Calculated volume per atom, lattice parameter b and density of crystals of space group Pm that contain silicon

For 12 crystals of space group Pm that contain silicon, the table gives volume per atom, lattice parameter b and density as calculated with PET-OMat-S in UPET. The formula alone fixes the mean atomic mass, so it is not a result of the calculations.

| crystal | volume per atom (Å³) | mean atomic mass (u) | b (Å) | density (g/cm³) |
|---|---|---|---|---|
| Pd3Pt2IrSi3 | 14.67 | 109.54 | 3.693 | 12.4 |
| Hf2PtWSi4 | 16.29 | 106.03 | 3.662 | 10.8 |
| PdPt2IrSi4 | 15.01 | 100.14 | 3.607 | 11.1 |
| ZrTa3Si3Ge | 16.28 | 98.87 | 3.829 | 10.1 |
| CoPt2IrSi4 | 14.26 | 94.21 | 3.506 | 11.0 |
| ZrHf3Si4 | 17.30 | 92.38 | 3.793 | 8.9 |
| Hf2NiPtSi4 | 15.03 | 90.39 | 3.978 | 10.0 |
| CoPd3Si2Ge2 | 14.98 | 72.45 | 3.425 | 8.0 |
| ZrNb2PdSi4 | 16.14 | 61.97 | 3.657 | 6.4 |
| Co4SiGe3 | 12.90 | 60.21 | 3.175 | 7.7 |
| Si3GeSn2N8 | 12.81 | 36.17 | 3.115 | 4.7 |
| Si6GeC | 17.88 | 31.64 | 3.662 | 2.9 |

In most cases, the crystals with the larger lattice parameter b also have the larger volume per atom. Hf2NiPtSi4 and Si6GeC run against this: Hf2NiPtSi4 has the larger lattice parameter b (3.978 Å against 3.662 Å), yet its volume per atom is smaller (15.03 Å³ against 17.88 Å³). Likewise, Pd3Pt2IrSi3 combines a larger lattice parameter b than ZrNb2PdSi4 (3.693 Å against 3.657 Å) with a smaller volume per atom (14.67 Å³ against 16.14 Å³).